In the unnamed code, we ran PBEsol calculations on 11 crystals that contain oxygen. The table holds the resulting Poisson's ratio and transverse speed of sound.

\begin{tabular}{lrrr}
\hline
crystal & structure & Poisson's ratio & transverse speed of sound (km/s) \\
\hline
MgNiO3 & R-3 & 0.284 & 4.4 \\
Nb3WO8 & C2/m & 0.316 & 4.0 \\
WO3 & Cmcm & 0.315 & 3.2 \\
NbO2 & C2/m & 0.380 & 3.0 \\
Al2GaAg3O6 & C2/m & 0.341 & 3.0 \\
ZrO2 & I4/m & 0.334 & 2.9 \\
GdGaO3 & C2/m & 0.334 & 2.8 \\
RbLiTaNbO6 & R3m & 0.356 & 2.7 \\
SrZrO2 & R3m & 0.299 & 2.7 \\
SrBiSbO6 & P312 & 0.298 & 2.6 \\
SnSiO4 & P2\_1 & 0.126 & 2.5 \\
\hline
\end{tabular}

With 0.380, the Poisson's ratio of NbO2 is the highest in this table. The Poisson's ratio of SnSiO4, 0.126, is the lowest. For these crystals, knowing the transverse speed of sound tells you little about the Poisson's ratio. If you split the table into the 3 crystals that contain niobium and the rest, the mean Poisson's ratio is 0.351 for the first group and 0.291 for the second.